Band gaps of crystals that contain sulfur

Calculated with LDA in GPAW 26.7.0: band gaps for 10 crystals that contain sulfur. The input structures are PBE+D3(BJ) relaxed structures. The mean atomic mass column comes from the formula, not from the calculations. Whether each crystal can be made is not shown by calculations of this kind, and some are known only on paper.

```
crystal     structure  band gap (eV)  mean atomic mass (u)
Sb2SeSI2       Pmc2_1           1.18                101.39
Mo2Se3S          P3m1           0.60                 76.81
Mo4Te3S5           Cm           0.50                 77.24
Sb4TeSe3S2         Cm           0.29                 91.57
Hf3Se5S            Cm           0.25                106.93
NbSeS           P-6m2           0.00                 67.98
VWS4            P-6m2           0.00                 60.50
NbWSn2S8         Pmm2           0.00                 64.22
Nb2WMoS8         Pmm2           0.00                 60.17
TiMoSe3S         P3m1           0.00                 68.80
```

Crystals that contain niobium (3 of them) average 0.00 eV in band gap. The others average 0.40 eV. Crystals with a higher mean atomic mass mostly have a larger band gap, with some exceptions. Compare Hf3Se5S and Mo2Se3S. Hf3Se5S has a higher mean atomic mass (106.93 u vs 76.81 u), but its band gap is smaller: 0.25 eV vs 0.60 eV.